This table collects calculated minimum direct gap and ionisation energy for 8 films with (110) faces that contain selenium, obtained with r2SCAN in GPAW. Before these calculations, the structures were relaxed with a different method, PBEsol.

| crystal | crystal structure | film | minimum direct gap (eV) | ionisation energy (eV) |
|---|---|---|---|---|
| TlCuSe2(110) | I-42d | 6.2 Å | 0.36 | 5.08 |
| GeSe2(110) | I-42d | 14.3 Å | 1.66 | 6.36 |
| Ti3Sn3Se2S10(110) | – | 8 Å, Se at the surface | 0.79 | 6.29 |
| TiSnSe4(110) | Imma | 7.8 Å | 0.45 | 5.95 |
| Zn2TeSe(110) | – | 8 Å, Te at the surface | 2.18 | 5.25 |
| Cd2TeSe(110) | – | 9 Å, Se at the surface | 1.59 | 5.73 |
| GaCuSe2(110) | I-42d | 9.9 Å | 1.33 | 5.33 |
| InCuSe2(110) | I-42d | 10.2 Å | 0.80 | 5.14 |

Zn2TeSe(110) has the largest minimum direct gap in the table, 2.18 eV, and TlCuSe2(110) has the smallest, 0.36 eV. In this table, the ionisation energy and the minimum direct gap show no clear relation.